The following table gathers 8 films that contain silicon, together with their surface energy and density of states near the Fermi level as calculated at the PBEsol level in SIESTA.

| crystal | crystal structure | film | surface energy (J/m²) | DOS within 0.2 eV of the Fermi level (states/eV per atom) |
|---|---|---|---|---|
| CrRu2Si(110) | Heusler | 8.3 Å | 2.80 | 0.92 |
| HfCoSi(110) | half-Heusler | 10.1 Å | 2.05 | 0.87 |
| ScNbSiGe(010) | Pmc2_1 | 15.5 Å | 2.39 | 0.57 |
| ZrTiSi2(100) | Pmn2_1 | 5.6 Å | 2.14 | 0.54 |
| Y3Si2I(11-20) | P-3m1 | 8.3 Å | 1.26 | 0.51 |
| CoCuSi2(100) | Pmn2_1 | 6.8 Å | 2.17 | 0.47 |
| SnGeSiC(11-20) | P3m1 | 5.6 Å | 1.11 | 0.36 |
| CoNi2Si6(100) | I4/mmm | 7.6 Å | 1.72 | 0.27 |

As a rule, though not without exceptions, the crystals whose density of states near the Fermi level is higher are also those whose surface energy is higher. Not every pair follows the trend. Compare HfCoSi(110) and CoCuSi2(100): the density of states near the Fermi level is 0.87 states/eV per atom for HfCoSi(110) and 0.47 states/eV per atom for CoCuSi2(100), while the surface energy is 2.05 J/m² and 2.17 J/m², so here the surface energy is lower for the crystal whose density of states near the Fermi level is higher. The density of states near the Fermi level is highest for CrRu2Si(110), at 0.92 states/eV per atom, and lowest for CoNi2Si6(100), at 0.27 states/eV per atom.